Calculated mean nearest-neighbour distance, density, formation energy and minimum optical phonon frequency for crystals that contain oxygen

I ran MACE-MPA-0 calculations in MACE for 15 crystals that contain oxygen and collected their mean nearest-neighbour distance, density, formation energy and minimum optical phonon frequency in the table below.

| crystal | structure | mean nearest-neighbour distance (Å) | density (g/cm³) | formation energy (eV/atom) | min. optical phonon at Γ (cm⁻¹) |
|---|---|---|---|---|---|
| La2TiAl3O9 | Cmmm | 2.0066 | 5.7 | -3.102 | -227.0 |
| ZnGaAuO4 | R3m | 2.0276 | 7.6 | -1.106 | -192.4 |
| CaZrO3 | cubic perovskite | 2.2527 | 4.1 | -3.224 | -162.3 |
| NbCuAg2O4 | P-6m2 | 2.0745 | 6.5 | -1.049 | -105.1 |
| Mg3SnO4 | Cmmm | 2.1825 | 4.6 | -2.170 | -92.6 |
| SnSiO3 | cubic perovskite | 2.0206 | 6.2 | -1.822 | -82.5 |
| Sr2HfNbO6 | I4/m | 2.1812 | 6.5 | -3.204 | -61.0 |
| Zr2TiPb3O9 | Pm | 2.0672 | 7.5 | -2.541 | -48.7 |
| AuSn2BiO6 | Pmm2 | 2.0880 | 8.4 | -1.196 | -48.7 |
| K2Si2O5 | I4_1/a | 1.8367 | 2.3 | -2.678 | -46.8 |
| LaBO3 | P2_1/m | 1.5873 | 4.9 | -3.266 | -34.0 |
| ZrNb2Pb3O9 | Pm | 2.1187 | 7.9 | -2.238 | 23.8 |
| Si3Ge2O10 | C2 | 1.6559 | 1.9 | -2.477 | 34.2 |
| CuScO2 | P6_3/mmc | 1.9100 | 4.5 | -2.512 | 40.4 |
| Y3GaO | Pm-3m | 2.5517 | 5.6 | -1.476 | 120.3 |

Of all entries, Y3GaO comes out with the highest minimum optical phonon frequency (120.3 cm⁻¹). The lowest minimum optical phonon frequency is that of La2TiAl3O9, at -227.0 cm⁻¹. I see no clear relation between density and minimum optical phonon frequency in this table. For ZnGaAuO4 I get a density of 7.6 g/cm³ and for Zr2TiPb3O9 one of 7.5 g/cm³, so nearly the same. Their minimum optical phonon frequencies, -192.4 cm⁻¹ and -48.7 cm⁻¹, are clearly apart.

I list imaginary phonon frequencies as negative numbers here. Wherever one appears, the structure is not stable as it stands.